Volume per atom and density of crystals that contain lithium

For 9 crystals that contain lithium, the volume per atom and density were calculated with PET-OMat-S+D3(BJ). The calculations were done in UPET 0.3.1. The table shows the results. The calculations did not produce the mean atomic mass. It was worked out from the formula.

```
crystal                    mean atomic mass (u)  volume per atom (Å³)  density (g/cm³)
KLiSe (P4/nmm)                             41.7                  23.3              3.0
Li3Bi (P6_3/mmc)                           57.4                  19.5              4.9
LiAlSe2 (I-42d)                            48.0                  22.5              3.5
LiSbSe2 (I4_1/amd)                         71.7                  22.0              5.4
Li3TaO4 (Pmn2_1)                           33.2                  11.1              5.0
Li8HfO6 (R-3)                              22.0                   8.6              4.3
Li6HS2Cl (C2)                              14.2                  16.0              1.5
LiAlI4 (I4_1md)                            90.3                  36.3              4.1
LiSrH3 (cubic perovskite)                  19.5                  10.4              3.1
```

In most cases, a larger volume per atom goes with a higher mean atomic mass. Comparing KLiSe and Li3Bi shows an exception. The volume per atom is larger for KLiSe (23.3 Å³) than for Li3Bi (19.5 Å³). The mean atomic mass, however, is lower for KLiSe (41.7 u) than for Li3Bi (57.4 u). LiAlI4 has a volume per atom of 36.3 Å³. This is the largest volume per atom in the table. Li8HfO6 has the smallest volume per atom, at 8.6 Å³.